In the table below, 10 crystals that contain platinum are listed together with their density of states near the Fermi level and density, which were calculated with PBEsol using the unnamed plane-wave code. The mean atomic mass in the table is not a result of the calculations but follows from the formula.

```
crystal      structure  DOS within 0.2 eV of the Fermi level (states/eV per atom)  density (g/cm³)  mean atomic mass (u)
AuPt3           I4/mmm                                                       1.41           20.963                   196
AlPt2         P6_3/mmc                                                       0.34           15.828                   139
PtGe       zinc blende                                                       0.42           10.405                   134
Cu6PtIr3         P-6m2                                                       0.94           14.889                   115
AlNiAgPt         F-43m                                                       0.51           11.530                    97
PtSi2         fluorite                                                       0.30            8.744                    84
Pd3PtSi4          Amm2                                                       0.21            9.248                    78
MnNi6Pt         P4/mmm                                                       1.54           11.131                    75
Al3CoAgPt         P4mm                                                       0.35            8.851                    74
Al4Ni3Pt          Cmmm                                                       0.38            8.030                    60
```

As a rule, the crystals with the higher mean atomic mass are also those with the higher density. This does not hold for PtGe and AlNiAgPt. The mean atomic mass of PtGe is higher (134 u against 97 u), but its density is lower (10.405 g/cm³ against 11.530 g/cm³). Because density is the mean atomic mass divided by the volume per atom, the smaller density of PtGe relative to AlNiAgPt is explained by the room its atoms take up. Its volume per atom is 21.4 Å³, compared with 14.0 Å³ for AlNiAgPt, which more than offsets its heavier atoms. AuPt3 is found to have the highest density in the table (20.963 g/cm³), while Al4Ni3Pt has the lowest (8.030 g/cm³).